Survey of maximum atomic spin moment, work function and density of states near the Fermi level in films with (110) faces

The table lists the maximum atomic spin moment, work function and density of states near the Fermi level of 19 films with (110) faces, calculated with PBE in VASP.

\begin{tabular}{lrrrrr}
\hline
crystal & crystal structure & film & max. spin moment of an atom (μB) & work function (eV) & DOS within 0.2 eV of the Fermi level (states/eV per atom) \\
\hline
Ni(110) & fcc & 9.9 Å & 0.77 & 4.460 & 1.760 \\
CoRh(110) & P4/mmm & 5.6 Å & 1.84 & 4.838 & 1.756 \\
NiPd(110) & P4/mmm & 5.8 Å & 0.90 & 4.899 & 1.685 \\
Ni2CuIr(110) & Pmmm & 4.2 Å & 0.57 & 5.109 & 1.445 \\
FeRu2Si(110) & Heusler & 4.2 Å & 2.92 & 4.749 & 1.320 \\
Ti5Al3Co2(110) & – & 10 Å, Co at the surface & 0.73 & 3.687 & 1.270 \\
Fe(110) & bcc & 4.0 Å & 2.60 & 4.769 & 1.186 \\
Co(110) & – & 8 Å, Co at the surface & 1.83 & 4.354 & 1.126 \\
La3Ce2C10(110) & – & 14 Å, Ce at the surface & 0.83 & 2.586 & 1.104 \\
Ti2MnCo(110) & P4/mmm & 6.3 Å & 2.15 & 4.331 & 1.079 \\
Fe3CoNi2(110) & Pmmm & 4.1 Å & 2.90 & 4.716 & 0.961 \\
FeCoPd2(110) & Pmmm & 8.7 Å & 3.08 & 4.817 & 0.957 \\
TiCo(110) & – & 8 Å, Ti at the surface & 0.64 & 4.087 & 0.840 \\
Mn2FeO3(110) & – & 9 Å, Fe at the surface & 4.22 & 3.765 & 0.791 \\
BeFeNi2(110) & P4/mmm & 7.2 Å & 2.93 & 4.758 & 0.762 \\
MnFeNi2(110) & Pmmm & 8.3 Å & 3.74 & 4.605 & 0.727 \\
AlFeCo2(110) & P4/mmm & 8.1 Å & 2.84 & 4.755 & 0.623 \\
MnPtSb(110) & – & 11 Å, Mn at the surface & 3.97 & 4.548 & 0.411 \\
Cr3Se4(110) & C2/m & 10.5 Å & 3.37 & 4.882 & 0.365 \\
\hline
\end{tabular}

Where the density of states near the Fermi level is higher, the maximum atomic spin moment is mostly smaller. The trend does not hold for FeRu2Si(110) against TiCo(110). Although FeRu2Si(110) has a higher density of states near the Fermi level, 1.320 states/eV per atom compared with 0.840 states/eV per atom, its maximum atomic spin moment of 2.92 μB is larger than the 0.64 μB of TiCo(110). Another case concerns CoRh(110) and Ti5Al3Co2(110). The density of states near the Fermi level is higher for CoRh(110) (1.756 states/eV per atom versus 1.270 states/eV per atom), and yet the maximum atomic spin moment of CoRh(110) (1.84 μB) is larger than that of Ti5Al3Co2(110) (0.73 μB).